Listed below are the elastic constant C11, mean nearest-neighbour distance and shear modulus of 6 crystals that contain magnesium. The values were calculated with the unnamed code at the PBE level.

| crystal | C11 (GPa) | mean nearest-neighbour distance (Å) | shear modulus (GPa) |
|---|---|---|---|
| MgZn2CdTe4 (P-4m2) | 64.64 | 2.73 | 16.6 |
| MgAl2As2 (R-3m) | 113.30 | 2.58 | 34.2 |
| MgZnS2 (P4/mmm) | 146.99 | 2.58 | 48.1 |
| BaSr2MgGe2O8 (P-3m1) | 149.00 | 1.95 | 51.2 |
| MgAlInO4 (R3m) | 240.16 | 1.96 | 66.1 |
| MgBe3O4 (P3m1) | 294.23 | 1.67 | 79.0 |

The ranking by elastic constant C11 coincides with the ranking by shear modulus without exception. The shear moduli range from 16.6 GPa for MgZn2CdTe4 to 79.0 GPa for MgBe3O4. The mean shear modulus is 65.4 GPa for the 3 members that contain oxygen and 33.0 GPa for the remainder of the set.

It should be kept in mind that such calculations do not show whether every one of these crystals can be made. Some of them exist only on paper.